**Fermi velocity and density of states near the Fermi level of crystals of space group P4/mmm**

Below are 7 crystals of space group P4/mmm with their Fermi velocity and density of states near the Fermi level. All values were calculated with PBEsol+SOC using FLEUR MaX-R8.1. The geometries used were relaxed with PBEsol in advance.

| crystal | mean Fermi velocity (×10⁵ m/s) | DOS within 0.2 eV of the Fermi level (states/eV per atom) |
|---|---|---|
| InAgO | 6.181 | 0.2 |
| TiTaAl2 | 3.966 | 0.7 |
| LiInO | 7.709 | 0.2 |
| InAuO | 6.006 | 0.4 |
| Zr2NiPt | 3.904 | 1.1 |
| TaAl2W | 4.413 | 0.6 |
| Zr2CN | 8.015 | 0.3 |

Averaged over the 3 crystals that contain indium, the density of states near the Fermi level is 0.3 states/eV per atom. The remaining crystals average 0.7 states/eV per atom. Where the density of states near the Fermi level is higher, the Fermi velocity is mostly lower. For Zr2CN and InAgO the order is different: Zr2CN has the higher density of states near the Fermi level (0.3 states/eV per atom versus 0.2 states/eV per atom), while its Fermi velocity (8.015 ×10⁵ m/s) is higher than that of InAgO (6.181 ×10⁵ m/s).